The formation energies of 16 crystals of space group P1 in this table come from r2SCAN+D3(BJ) calculations in VASP. Mean atomic mass is fixed by the formula, so it is not a result of these calculations.

```
crystal        mean atomic mass (u)  formation energy (eV/atom)
P8Se11S                       57.43                       −0.08
P8Se11O                       56.62                       −0.18
SiSbTe2S                      87.42                       −0.24
Si2Sb2Te3S3                   77.87                       −0.30
Ge3SnSe4S4                    65.06                       −0.38
GeSnSe2S2                     68.90                       −0.39
Si2Sb2TeS5                    58.76                       −0.43
AlIn3Se4                      85.92                       −0.71
AlIn2Se3                      82.26                       −0.73
HfW2MoSe8                    106.16                       −0.75
ZrSn3Se3S5                    70.38                       −0.77
TaMo4Se10                     90.30                       −0.78
AlGaB10As2N10                 20.61                       −0.99
TaNbS4                        67.02                       −1.27
Hf4Te3SeS4                   108.66                       −1.51
TiBrCl3                       46.82                       −1.78
```

Between the mean atomic mass and the formation energy of these crystals no clear connection appears.